## Crystals that contain oxygen: volume per atom and band gap

The table lists volume per atom and band gap for 13 crystals that contain oxygen, calculated with PBE in the unnamed plane-wave code.

| crystal | structure | volume per atom (Å³) | band gap (eV) |
|---|---|---|---|
| Na2Al2O | Cmmm | 29.3 | 0.0 |
| In3O | P3m1 | 22.7 | 0.0 |
| NaTa3O2 | P-6m2 | 21.1 | 0.0 |
| K2TaO3 | P6/mmm | 19.7 | 0.0 |
| Mg5O | P3m1 | 20.0 | 0.0 |
| Sb4O | I4/mmm | 27.5 | 0.0 |
| BaMgTiO3 | Cm | 19.6 | 0.7 |
| Ga2SnO4 | Fmmm | 20.6 | 1.1 |
| Ce3HfO8 | P4/mmm | 12.9 | 1.8 |
| ZnBe2O3 | P6/mmm | 15.7 | 2.0 |
| Ti3SnO8 | P-4m2 | 12.3 | 2.1 |
| TiSn2O6 | C2 | 12.6 | 2.2 |
| Si2GeO6 | C2 | 13.6 | 4.6 |

Crystals with a larger volume per atom tend to have a smaller band gap. Against the trend, Ga2SnO4, although its volume per atom (20.6 Å³) is larger than that of K2TaO3 (19.7 Å³), has a band gap of 1.1 eV, which is larger than the 0.0 eV of K2TaO3.